**Crystals that contain silicon and their calculated density, volume per atom and minimum direct gap**

The table below lists the density, volume per atom and minimum direct gap of 9 crystals that contain silicon, which we calculate with WC in GPAW 26.7.0. The mean atomic mass is given by the formula and is not a calculated result.

| crystal | density (g/cm³) | volume per atom (Å³) | mean atomic mass (u) | minimum direct gap (eV) |
|---|---|---|---|---|
| Si2GeO6 (C2) | 3.16 | 13.1 | 24.98 | 4.703 |
| Si3As4 (P-43m) | 4.29 | 21.2 | 54.85 | 0.464 |
| SiO2 (P6_222) | 2.37 | 14.0 | 20.03 | 5.773 |
| ZrSi2O6 (C2) | 2.85 | 15.8 | 27.04 | 5.508 |
| Si7Ge (P-4m2) | 2.74 | 20.4 | 33.65 | 0.565 |
| CrSi2 (P6_422) | 5.12 | 11.7 | 36.06 | 0.514 |
| ZrSiO4 (F-43m) | 2.17 | 23.4 | 30.55 | 5.146 |
| CdSiAs2 (I-42d) | 5.08 | 23.7 | 72.58 | 0.551 |
| SiN2 (Pa-3) | 4.23 | 7.3 | 18.70 | 5.709 |

Where the mean atomic mass is higher, the volume per atom is mostly larger too. CrSi2 and ZrSi2O6 go against this tendency: CrSi2 has the higher mean atomic mass (36.06 u against 27.04 u), yet its volume per atom is smaller (11.7 Å³ against 15.8 Å³). The volume per atom is largest for CdSiAs2, at 23.7 Å³, and smallest for SiN2, at 7.3 Å³.